Crystals that contain lead: minimum direct gap and effective electron mass

Using GPAW and the LDA method, we computed the minimum direct gap and effective electron mass for 7 crystals that contain lead, and the table gathers them in one place. The atomic positions and cell shapes come from an earlier relaxation with r2SCAN, a different method from the one used for the values themselves. Unlike the other columns, the mean atomic mass requires no calculation of the crystal. The formula alone fixes it.

```
crystal     structure  minimum direct gap (eV)  mean atomic mass (u)  electron mass (mₑ)
PbClF          P4/nmm                     3.16                  87.2                 0.4
PbBrCl         P4/nmm                     2.61                 107.5                 0.4
HfTiPb2O6       Fm-3m                     2.40                  73.7                 0.7
CdPbS2          P-4m2                     1.20                  95.9                 0.3
CdPbSeS          Pmm2                     1.15                 107.7                 0.3
HgPb3Se2S2         Cm                     1.10                 130.5                 0.3
Pb4Se3S         P-6m2                     1.00                 137.2                 0.2
```

Of all the crystals in the table, PbClF has the largest minimum direct gap, at 3.16 eV, and Pb4Se3S has the smallest, at 1.00 eV. Crystals with a larger effective electron mass tend to have a larger minimum direct gap as well. One exception is HfTiPb2O6. Its effective electron mass of 0.7 mₑ is larger than the 0.4 mₑ of PbClF, but its minimum direct gap, at 2.40 eV, is smaller than that of PbClF, at 3.16 eV. Of the crystals in the table, 4 contain sulfur. Their mean minimum direct gap is 1.11 eV, against 2.72 eV for the others.